The table below lists the mean nearest-neighbour distance, longitudinal speed of sound and transverse speed of sound of 7 crystals that contain tantalum, all calculated with BEEF-vdW in VASP.

\begin{tabular}{lrrr}
\hline
crystal & mean nearest-neighbour distance (Å) & longitudinal speed of sound (km/s) & transverse speed of sound (km/s) \\
\hline
TaV3C4 (Pm-3m) & 2.1319 & 8.5 & 5.1 \\
Ta3VC4 (Pm-3m) & 2.2098 & 6.9 & 4.1 \\
TaCuRu2 (Heusler) & 2.6684 & 5.0 & 2.4 \\
TaRh (P4/mmm) & 2.8089 & 4.9 & 2.4 \\
TaSi3Ge4 (P-43m) & 2.4704 & 4.6 & 2.3 \\
TaPt (P4/mmm) & 2.8325 & 4.5 & 2.4 \\
TaPd (P4/mmm) & 2.8285 & 4.5 & 2.2 \\
\hline
\end{tabular}

In most cases, a crystal with a larger mean nearest-neighbour distance has a lower longitudinal speed of sound. TaCuRu2 and TaSi3Ge4 run against this tendency: the mean nearest-neighbour distance of TaCuRu2 is larger (2.6684 Å against 2.4704 Å), yet its longitudinal speed of sound is higher (5.0 km/s against 4.6 km/s).